For 16 crystals that contain niobium, the formation energies were calculated with r2SCAN using GPAW, and the values are given below. The mean atomic mass in the table is not a result of the calculations but follows from the formula. Some of these crystals exist only on paper, and calculations of this kind do not show whether all of them can be made.

| crystal | mean atomic mass (u) | formation energy (eV/atom) |
|---|---|---|
| LaLuTaNbO8 (P2) | 59.6 | -3.46 |
| Sr2TiNbO6 (P4/mmm) | 41.2 | -3.29 |
| ZrNbO4 (Pmn2_1) | 41.4 | -3.19 |
| Ba3NbSn2O9 (P-3m1) | 59.1 | -2.63 |
| LaNbSn2O6 (P4/mmm) | 56.5 | -1.85 |
| HfNb2N3 (P2/m) | 67.7 | -1.38 |
| NbN (WC type) | 53.5 | -1.35 |
| Ti3TaNb2C6 (P2/m) | 48.5 | -0.92 |
| TiNbC2 (R-3m) | 41.2 | -0.90 |
| TaNb3As4 (Cm) | 94.9 | -0.76 |
| TaNbSi4 (P2) | 64.4 | -0.49 |
| Ta3Nb3GaPt (R3) | 135.8 | -0.32 |
| NbW2Si5Ge (Cm) | 74.8 | -0.29 |
| Ta3Nb5C8 (P3m1) | 69.0 | -0.27 |
| NbAu (P4/nmm) | 144.9 | -0.10 |
| Nb2W (I4/mmm) | 123.2 | -0.03 |

Of all entries, Nb2W has the highest formation energy, at -0.03 eV/atom, while LaLuTaNbO8 has the lowest, at -3.46 eV/atom. Where the formation energy is higher, the mean atomic mass is mostly higher too. One exception is given by TiNbC2, whose formation energy (-0.90 eV/atom) is higher than that of LaLuTaNbO8 (-3.46 eV/atom) while its mean atomic mass (41.2 u) is lower than that of LaLuTaNbO8 (59.6 u). The mean formation energy is -2.88 eV/atom for the 5 crystals that contain oxygen and -0.62 eV/atom for all others.